This table gives calculated values of the volume per atom and elastic constant C44 for 6 crystals that contain silver. All calculations were carried out with vdW-DF-cx in SIESTA.

```
crystal    structure  volume per atom (Å³)  C44 (GPa)
Ni2AgSn      Heusler                14.521      86.56
Zn2AgAu      Heusler                15.347      91.21
Li2InAg        F-43m                17.699      43.50
Cd2AgAu      Heusler                18.355      66.11
ZnAg2SnS4      I-42m                23.045      22.64
GaAgTe2        P-4m2                30.669      25.59
```

Crystals with a larger volume per atom tend to have a lower elastic constant C44, although the trend is not perfect. Zn2AgAu and Ni2AgSn go against this tendency. The volume per atom is larger for Zn2AgAu (15.347 Å³) than for Ni2AgSn (14.521 Å³), whereas the elastic constant C44 of Zn2AgAu, 91.21 GPa, is higher than that of Ni2AgSn, 86.56 GPa.